**Crystals of space group Imma that contain silicon: band gap and volume per atom**

The table below collects the band gap and volume per atom of 11 crystals of space group Imma that contain silicon, all of them calculated with r2SCAN in the unnamed plane-wave code.

| crystal | band gap (eV) | volume per atom (Å³) |
|---|---|---|
| Ca3SiSe | 0.71 | 30.93 |
| Ca3SiS | 0.88 | 28.35 |
| Si2Sn | 0.00 | 24.51 |
| Ca3SiO | 0.30 | 20.74 |
| SiO2 | 6.18 | 18.54 |
| Ti2CdSi | 0.00 | 16.32 |
| CoNi3Si8 | 0.00 | 12.76 |
| CoNiSi4 | 0.00 | 12.65 |
| FeCoSi4 | 0.00 | 12.62 |
| In2SiGeO7 | 2.27 | 10.02 |
| Si2GeN4 | 2.48 | 8.79 |

The band gap and the volume per atom of these crystals do not appear to be related in any clear way.